**Calculated lattice parameter a, density and density of states near the Fermi level for crystals of space group P3m1 that contain sulfur**

Below are the lattice parameter a, density and density of states near the Fermi level of 8 crystals of space group P3m1 that contain sulfur. Each value was computed with rev-vdW-DF2 in CP2K 2026.2. Calculations of this kind do not show whether all of these crystals can be made. Some of them exist only on paper.

| crystal | a (Å) | density (g/cm³) | DOS within 0.2 eV of the Fermi level (states/eV per atom) |
|---|---|---|---|
| Re2Se3S | 3.2113 | 9.20 | 0.77 |
| TaMoTe3S | 3.5464 | 7.67 | 0.60 |
| TaMoTe2S2 | 3.4418 | 7.35 | 0.58 |
| TaMoSe3S | 3.3535 | 7.25 | 0.44 |
| HfMoTe3S | 3.6530 | 7.21 | 0.29 |
| TiPbSe2S2 | 3.7300 | 5.56 | 0.27 |
| NbMoSeS3 | 3.2999 | 5.17 | 0.47 |
| ZrNbSnS6 | 4.5106 | 4.26 | 0.26 |

The density of states near the Fermi level ranges from 0.26 states/eV per atom for ZrNbSnS6 to 0.77 states/eV per atom for Re2Se3S. Sorted by density of states near the Fermi level, the crystals fall roughly into the same order by density. A higher density of states near the Fermi level usually comes with a higher density. Compare NbMoSeS3 (density of states near the Fermi level 0.47 states/eV per atom, density 5.17 g/cm³) with HfMoTe3S (density of states near the Fermi level 0.29 states/eV per atom, density 7.21 g/cm³). The density of states near the Fermi level is higher for NbMoSeS3, but the density is lower, contrary to the tendency.